We calculated the formation energy, density and mean nearest-neighbour distance of 11 crystals that contain tellurium with PBEsol, using GPAW, and collected the results in the table below.

```
crystal     structure  formation energy (eV/atom)  density (g/cm³)  mean nearest-neighbour distance (Å)
Ba2WTeO8          I-4                     −2.2412             5.94                               1.9587
Cu3Te2Se        P-6m2                      0.0086             6.39                               2.4639
ZrVTe3S5           P1                     −0.5851             5.18                               2.4668
Mg2Hg2Te3S       Pmm2                     −0.5491             5.77                               2.6412
Ta2GeTe          Imm2                     −0.1603            12.31                               2.6575
AlGaCdTe4         I-4                     −0.3649             5.42                               2.6577
Ge4Te2SeS        C2/m                     −0.1656             5.99                               2.7765
HgTe         P6_3/mmc                     −0.0220             8.14                               2.8088
LiSbTe2       P-42_1m                     −0.3921             5.53                               2.8660
NaBiTeSe         P3m1                     −0.4007             5.26                               2.8899
BaSnTeS          Pmm2                     −0.9825             5.20                               2.8981
```

On the whole, the density and the formation energy rise together, though not in every case. Ba2WTeO8 and NaBiTeSe go against this. Ba2WTeO8 has the higher density (5.94 g/cm³ against 5.26 g/cm³), yet its formation energy is lower (−2.2412 eV/atom against −0.4007 eV/atom). Of all entries, Ta2GeTe has the highest density (12.31 g/cm³) and ZrVTe3S5 the lowest density (5.18 g/cm³). Compare Ba2WTeO8 and Ge4Te2SeS. Their density is nearly equal, 5.94 g/cm³ and 5.99 g/cm³, while their formation energy clearly differs, −2.2412 eV/atom and −0.1656 eV/atom.